This table covers 6 palladium-doped crystals. It gives their density of states near the Fermi level, change in volume per atom and distance to the site's neighbours, calculated with r2SCAN+SOC. The program was the unnamed code.

```
crystal  crystal structure                      defect  DOS within 0.4 eV of the Fermi level (states/eV per atom)  change in volume (%)  mean distance to neighbours (Å)
Cu3Pt           Cu3Au type  Pd-doped, cell of 32 atoms                                                        0.5                 -0.09                            2.602
AlPt3           Cu3Au type  Pd-doped, cell of 32 atoms                                                        0.6                 -0.05                            2.746
AlRu             CsCl type  Pd-doped, cell of 32 atoms                                                        0.8                  0.65                            2.598
W                      bcc  Pd-doped, cell of 32 atoms                                                        0.4                 -0.13                            2.773
PtMo3                Pm-3n  Pd-doped, cell of 32 atoms                                                        1.0                 -0.09                            2.780
Ti3Au                Pm-3n  Pd-doped, cell of 64 atoms                                                        1.0                 -0.13                            2.822
```

The distance to the site's neighbours is largest for Pd-doped Ti3Au, 2.822 Å, and smallest for Pd-doped AlRu, 2.598 Å. As a rule, the change in volume per atom is smaller where the distance to the site's neighbours is larger. The rule is not strict. Compare Pd-doped AlPt3 and Pd-doped Cu3Pt. The distance to the site's neighbours of Pd-doped AlPt3 is larger: 2.746 Å against 2.602 Å. But its change in volume per atom is larger: -0.05 % against -0.09 %. Pd-doped Cu3Pt and Pd-doped AlRu have nearly the same distance to the site's neighbours: 2.602 Å and 2.598 Å. Their change in volume per atom differs clearly: -0.09 % and 0.65 %.